Density, lattice parameter a and band gap of crystals of space group Fm-3m

Here we give the density, lattice parameter a and band gap of 6 crystals of space group Fm-3m. The values come from revPBE+D3(BJ) calculations in CP2K. Note one point about the mean atomic mass. It is taken from the formula, not calculated.

```
crystal,density (g/cm³),mean atomic mass (u),a (Å),band gap (eV)
Cs2LuAgI6,5.071,131.0,11.9720,2.208
Rb3Bi,4.189,116.3,9.0369,0.218
Cs2InAgCl6,3.927,70.1,10.5854,1.029
Rb2InAgCl6,3.522,60.6,10.4575,0.950
K3Bi,3.481,81.6,8.5389,0.533
K2InAgCl6,3.054,51.4,10.3755,0.939
```

Crystals with a larger lattice parameter a mostly have a larger band gap as well. There are exceptions. Among the departures from this tendency is Rb3Bi. Its lattice parameter a of 9.0369 Å exceeds the 8.5389 Å of K3Bi, whereas its band gap (0.218 eV) is smaller than the 0.533 eV found for K3Bi.